# Calculated elastic constant C11 and transverse speed of sound of crystals that contain gallium

This table covers 7 crystals that contain gallium. For each crystal it gives the elastic constant C11 and transverse speed of sound. The values come from calculations with PET-OMat-S in UPET.

| crystal | structure | C11 (GPa) | transverse speed of sound (km/s) |
|---|---|---|---|
| ScGa2N3 | P3m1 | 270.0 | 3.737 |
| AlGa2PN2 | P3m1 | 199.1 | 3.913 |
| Cs2RbGa9 | I-4m2 | 59.8 | 2.060 |
| LiGaTe2 | R3m | 44.8 | 1.530 |
| GaIn2Sb2N | P3m1 | 64.5 | 1.722 |
| Al3GaIn2Sb6 | P3m1 | 76.5 | 2.209 |
| AlGa6P4N3 | R3m | 163.1 | 3.578 |

The transverse speed of sound ranges from 1.530 km/s for LiGaTe2 to 3.913 km/s for AlGa2PN2. The elastic constant C11 and the transverse speed of sound tend to rise together. There may be exceptions. An exception is ScGa2N3. Its elastic constant C11 of 270.0 GPa is higher than the 199.1 GPa of AlGa2PN2. Its transverse speed of sound of 3.737 km/s is lower than the 3.913 km/s of AlGa2PN2. The mean transverse speed of sound is 3.237 km/s for the 4 crystals that contain nitrogen. It is 1.933 km/s for the others.